**Point defects in crystals that contain niobium: distance to the site's neighbours and change in volume per atom**

We calculated distance to the site's neighbours and change in volume per atom for 19 point defects in crystals that contain niobium. The method was PET-OMat-S. The program was UPET. The results are listed below.

```
crystal,crystal structure,defect,mean distance to neighbours (Å),change in volume (%)
LiNbO3,R3c,"Cr-doped, cell of 40 atoms",1.94,-1.506
Ta5NbN6,Pm,"V-doped, cell of 24 atoms",1.99,-1.244
NbVO5,Cm,"Ta-doped, cell of 28 atoms",2.02,-0.839
NbSiC2,R3m,"Ga-doped, cell of 28 atoms",2.10,1.514
K2NbBiO6,Fm-3m,"F-doped, cell of 30 atoms",2.22,2.326
TaNbN2,Pmm2,12.5% C,2.24,0.553
Ta4NbVC4,C2/m,25% Zr,2.26,3.065
TaNbC2,R-3m,"Zr-doped, cell of 32 atoms",2.29,0.858
TaNbN,Cm,16.7% S,2.36,4.932
NbTl3Se4,I-43m,"Ta-doped, cell of 32 atoms",2.42,0.197
Nb3RuN4,P3m1,"8.33% Sn, −0.75% biaxial strain in the (0001) plane",2.56,3.695
NbBiO4,Pnna,"Cl-doped, cell of 48 atoms",2.56,4.050
NbW2MoSi8,Cmmm,3.12% Ga,2.68,0.429
TaNbP2,Pc,"Te-doped, cell of 32 atoms",2.69,1.968
TiNbAl3Co3,R-3m,"Mn-doped, cell of 32 atoms",2.72,0.617
Ti2NbAl12Mo,Pmmm,"Ge-doped, cell of 32 atoms",2.81,0.069
Nb2AlCu,Pmmm,"25% Zn, +1% biaxial strain in the (001) plane",2.84,0.654
NbCo4Mo,F-43m,"Zr-doped, cell of 24 atoms",2.84,1.150
Hf2Ti5NbSi8,Pmm2,"Na-doped, cell of 32 atoms",2.98,0.721
```

The distance to the site's neighbours ranges from 1.94 Å for Cr-doped LiNbO3 to 2.98 Å for Na-doped Hf2Ti5NbSi8. Knowing the change in volume per atom of a crystal here says little about its distance to the site's neighbours.